Calculated quantities: formation energy and mean nearest-neighbour distance. Set: 16 crystals that contain copper. Method: r2SCAN+SOC. Program: unnamed code.

| crystal | formation energy (eV/atom) | mean nearest-neighbour distance (Å) |
|---|---|---|
| GaCu3N (Pm-3m) | 0.3014 | 2.13 |
| Ga3Cu2 (P-3m1) | −0.0431 | 2.47 |
| AlCu5 (P-62m) | −0.1361 | 2.55 |
| Zn2AlCu5 (I4/mmm) | −0.1459 | 2.56 |
| Al2CuIr (P4/mmm) | −0.6200 | 2.57 |
| Al5Cu (I4/mcm) | −0.0200 | 2.57 |
| TaAlCu2 (P4/mmm) | −0.1243 | 2.57 |
| AlCu3 (Cu3Au type) | −0.1897 | 2.58 |
| TiCuRuW (P4mm) | −0.1023 | 2.59 |
| Ga2CuIr (P4/mmm) | −0.1901 | 2.59 |
| Cu3Pd (Cu3Au type) | −0.1018 | 2.60 |
| TlCuTe2 (I-42d) | −0.1733 | 2.66 |
| In3Cu2 (P-3m1) | 0.0112 | 2.72 |
| In2CuIr (P4/mmm) | 0.0050 | 2.80 |
| CuSn2 (I4/mcm) | 0.1634 | 2.84 |
| InCuTe2 (R-3m) | −0.1706 | 2.87 |

The values of mean nearest-neighbour distance and formation energy in the table are not related in a clear way.